Each row of the table is one of 12 sheets that contain selenium. The columns give the effective hole mass, electron affinity and mean nearest-neighbour distance. These are results of PBEsol calculations in VASP.

| crystal | hole mass (mₑ) | electron affinity (eV) | mean nearest-neighbour distance (Å) |
|---|---|---|---|
| W2MoTe4Se2 | 0.515 | 3.59 | 2.6250 |
| WMoTeSe3 | 0.580 | 3.64 | 2.5510 |
| Ga2SeS | 3.158 | 3.78 | 2.3940 |
| ScSbTe2Se | 0.377 | 4.71 | 2.8364 |
| Bi3SbTe3Se3 | 0.443 | 4.89 | 2.9030 |
| GeSnBi4Se8 | 0.474 | 5.02 | 2.8147 |
| Bi4Sb2Se9 | 0.732 | 5.06 | 2.8434 |
| ZrHf4Se10 | 0.163 | 5.09 | 2.6546 |
| Hf2Se3S | 0.174 | 5.12 | 2.6001 |
| ZrHfSe4 | 0.161 | 5.16 | 2.6579 |
| Zr3Se2S4 | 0.185 | 5.29 | 2.5751 |
| GeSn3Se7S | 0.338 | 5.45 | 2.6112 |

The effective hole mass ranges from 0.161 mₑ for ZrHfSe4 to 3.158 mₑ for Ga2SeS. Crystals with a larger electron affinity mostly have a smaller effective hole mass. The tendency does not hold for Bi4Sb2Se9 and ScSbTe2Se. The electron affinity of Bi4Sb2Se9 is 5.06 eV, that of ScSbTe2Se is 4.71 eV. The effective hole mass of Bi4Sb2Se9 is 0.732 mₑ, that of ScSbTe2Se is 0.377 mₑ, so it is larger for Bi4Sb2Se9.